# A table of electron affinity, band gap and ionisation energy for films with (010) faces

What we had here were 9 films with (010) faces, and for each of them we calculated the electron affinity, band gap and ionisation energy with PBEsol, using SIESTA. We did not relax the structures in these runs. That had been done beforehand with PBE.

```
crystal         crystal structure    film  electron affinity (eV)  band gap (eV)  ionisation energy (eV)
Sc2AlInN4(010)               C2/m   7.9 Å                    3.28          0.628                    3.90
ZrTiO4(010)              P2_12_12   7.7 Å                    3.73          2.564                    6.30
HfSnO4(010)                  Cmmm  10.4 Å                    5.86          1.018                    6.88
Ga3InAs4(010)                  Cm   4.1 Å                    3.56          1.857                    5.42
AlIn4SbP4(010)                 Cm   6.3 Å                    4.53          0.579                    5.11
SiGeO4(010)                P2_1/c   4.4 Å                    5.65          2.961                    8.61
YScInN3(010)                 Imm2   9.5 Å                    2.58          1.190                    3.77
MgSiP2(010)                Pna2_1  12.1 Å                    3.82          1.649                    5.47
YSc2AlN4(010)                C2/m   4.8 Å                    2.74          0.440                    3.18
```

The largest electron affinity in the table belonged to HfSnO4(010) (5.86 eV), and the smallest electron affinity belonged to YScInN3(010) (2.58 eV). On the whole, ionisation energy and electron affinity moved together here. Where the ionisation energy was higher, the electron affinity was mostly larger. Take ZrTiO4(010) and AlIn4SbP4(010). ZrTiO4(010) had a higher ionisation energy (6.30 eV vs. 5.11 eV) but a smaller electron affinity (3.73 eV vs. 4.53 eV), which went against the trend. The 3 crystals that contain oxygen had a mean electron affinity of 5.08 eV, compared with 3.42 eV for the others.